The table lists the formation energies of 13 crystals of three elements, as calculated with PBEsol in GPAW. The mean atomic mass is included for reference and follows from the formula rather than from the calculations.

| crystal | structure | formation energy (eV/atom) | mean atomic mass (u) |
|---|---|---|---|
| Li6In5Cd | P3m1 | -0.33 | 61 |
| NaAsF4 | Cmmm | -2.22 | 29 |
| Li2VS2 | Fmm2 | -0.90 | 26 |
| Fe3Co4Ni | Amm2 | 0.06 | 58 |
| Al2Cu3Ag3 | R-3m | -0.08 | 71 |
| FeCoB | Fmmm | -0.33 | 42 |
| In4CuAu3 | P2/m | -0.18 | 139 |
| In3Au2Sb | R3m | -0.19 | 143 |
| Mn2InSb | P-6m2 | 0.06 | 87 |
| MgSb2O6 | C2/m | -1.66 | 40 |
| YMoSi | P4/nmm | -0.59 | 71 |
| Ti3InC | Pm-3m | -0.63 | 54 |
| K2SnO2 | Immm | -1.12 | 46 |

A tendency is seen for the formation energy to rise with the mean atomic mass: a higher mean atomic mass mostly goes with a higher formation energy. One exception is given by In3Au2Sb, whose mean atomic mass (143 u) is higher than that of Fe3Co4Ni (58 u) while its formation energy (-0.19 eV/atom) is lower than that of Fe3Co4Ni (0.06 eV/atom).